Calculations with PBE in VASP yield the maximum atomic spin moment, change in volume per atom, maximum gap near the Fermi level and distance to the site's neighbours of 7 point defects in crystals that contain oxygen, which the table collects.

| crystal | crystal structure | defect | max. spin moment of an atom (μB) | change in volume (%) | max. gap near the Fermi level (eV) | mean distance to neighbours (Å) |
|---|---|---|---|---|---|---|
| BaTi2PbO6 | Imm2 | 25% Fe | 3.08 | -0.2 | 0.525 | 1.87 |
| TiO2 | P4_2/mnm | P-doped, cell of 24 atoms | 0.34 | 10.7 | 0.625 | 2.42 |
| Al2Ga2SnO8 | C2/m | 6.25% P | 0.36 | 7.7 | 0.806 | 2.34 |
| Zn3Ga2O6 | R3m | 5.56% N | 0.35 | 0.3 | 0.878 | 2.06 |
| MgZnO2 | P3m1 | 16.7% N, +2.4% biaxial strain in the (0001) plane | 0.43 | -0.6 | 1.210 | 2.02 |
| GeO2 | C2 | Sb-doped, cell of 24 atoms | 0.21 | 3.0 | 1.377 | 2.00 |
| CeO2 | fluorite | Gd-doped, cell of 24 atoms | 6.68 | 0.1 | 1.796 | 2.39 |

- The maximum atomic spin moment and the change in volume per atom mostly move in opposite directions: crystals with a larger maximum atomic spin moment usually show a smaller change in volume per atom.
- Gd-doped CeO2 and MgZnO2 with 16.7% N depart from this pattern. The maximum atomic spin moment is larger for Gd-doped CeO2 (6.68 μB) than for MgZnO2 with 16.7% N (0.43 μB), yet the change in volume per atom of Gd-doped CeO2, at 0.1 %, is larger than the -0.6 % found for MgZnO2 with 16.7% N.
- Of the crystals in the table, P-doped TiO2 has the largest change in volume per atom, 10.7 %, and MgZnO2 with 16.7% N the smallest change in volume per atom, -0.6 %.